Minimum direct gaps of crystals of space group Cm

Listed below are the minimum direct gaps of 10 crystals of space group Cm. The values were calculated with GPAW at the PBE level. Unlike the other quantities, the mean atomic mass is fixed by the chemical formula and requires no calculation.

```
crystal      mean atomic mass (u)  minimum direct gap (eV)
ScAl3O6                     22.19                    4.337
Al2GaBN4                    23.82                    2.911
Zn3TeSeS                    72.46                    1.009
Al5GaSb6                    77.93                    0.840
ZnCd2Se2S                   80.03                    0.780
AlGaIn2N4                   47.80                    0.763
Na5Sb5P6H2                  50.65                    0.762
GeSnTe2                    111.63                    0.462
Al2GaIn2As5                 72.79                    0.384
Ge2As2Te4S                  93.06                    0.178
```

The largest minimum direct gap is found for ScAl3O6 (4.337 eV), the smallest for Ge2As2Te4S (0.178 eV). In most cases, the minimum direct gap is smaller where the mean atomic mass is higher. An exception is provided by Al5GaSb6 and Na5Sb5P6H2: Al5GaSb6 has the higher mean atomic mass (77.93 u against 50.65 u), yet its minimum direct gap is larger (0.840 eV against 0.762 eV).